The following 7 crystals of space group Imma that contain ruthenium are listed with their lattice parameter a, density and lattice parameter b, as calculated with PBEsol in the program VASP 6.6.1. The column for mean atomic mass is derived from the formula rather than from the calculations.

```
crystal   a (Å)  density (g/cm³)  mean atomic mass (u)  b (Å)
SrRuO3    5.489              6.6                    47   7.78
RuPbO3    5.546              9.8                    71   7.73
CaRuO3    5.413              5.6                    38   7.61
TiNbCoRu  6.100              8.8                    75   6.11
SrPtRu    5.044             11.2                   128   5.56
CeFeRu    4.692             10.2                    99   5.53
NbCoRu    4.785             10.2                    84   4.98
```

Of the crystals in the table, TiNbCoRu has the largest lattice parameter a at 6.100 Å, and CeFeRu has the smallest, at 4.692 Å. There is a tendency for a larger lattice parameter a to go with a larger lattice parameter b. The trend does not hold everywhere. Compared with SrRuO3, TiNbCoRu has a larger lattice parameter a (6.100 Å against 5.489 Å), but its lattice parameter b is smaller (6.11 Å against 7.78 Å).